# Calculated volume per atom and density of crystals that contain cadmium

In this section we turn to 14 crystals that contain cadmium, whose volume per atom and density were calculated with MACE-MPA-0 using MACE 0.3.16 and are set out in the table below. The mean atomic mass is listed alongside the calculated values, although it follows simply from the composition given by the formula.

| crystal | structure | volume per atom (Å³) | density (g/cm³) | mean atomic mass (u) |
|---|---|---|---|---|
| CdHgAsI | R3m | 35.02 | 6.102 | 128.7 |
| ZnCd5Se3S3 | P3m1 | 27.14 | 4.898 | 80.0 |
| Zn2CdHgSe4 | P3m1 | 27.04 | 5.830 | 95.0 |
| CdHgS2 | P-4m2 | 26.71 | 5.861 | 94.3 |
| EuLu3Cd2Hg2 | P-4m2 | 25.66 | 10.539 | 162.9 |
| CdZnS2 | Ima2 | 23.09 | 4.348 | 60.5 |
| MgCd2Se3 | Immm | 22.82 | 5.894 | 81.0 |
| Li2CdGe2Sn | R3m | 21.58 | 5.006 | 65.0 |
| CdAu2Pt2Ge | P-6m2 | 17.56 | 15.275 | 161.5 |
| Sr3Cd2O5 | Immm | 16.66 | 5.660 | 56.8 |
| Hf2Cd3SnO9 | P3m1 | 13.83 | 7.662 | 63.8 |
| Mg3Zn4CdO8 | Pm | 12.85 | 4.643 | 35.9 |
| CdFe2O4 | spinel | 12.40 | 5.510 | 41.2 |
| Al3InCd2O8 | R-3m | 11.63 | 5.596 | 39.2 |

The highest density in the table belongs to CdAu2Pt2Ge and the lowest to CdZnS2, the two values being 15.275 g/cm³ and 4.348 g/cm³. The mean atomic mass broadly follows the density, so that crystals whose density is higher tend to have a mean atomic mass that is higher too.

Compare Sr3Cd2O5 and ZnCd5Se3S3. Although the density of Sr3Cd2O5 is higher (5.660 g/cm³ against 4.898 g/cm³), its mean atomic mass (56.8 u) is lower than the 80.0 u of ZnCd5Se3S3. Although the atoms of ZnCd5Se3S3 are heavier, ZnCd5Se3S3 is the less dense of the two, because those atoms take up more room: the volume per atom is 27.14 Å³ for ZnCd5Se3S3 against 16.66 Å³ for Sr3Cd2O5. Since density is the mean atomic mass divided by the volume per atom, this larger volume accounts for the result entirely.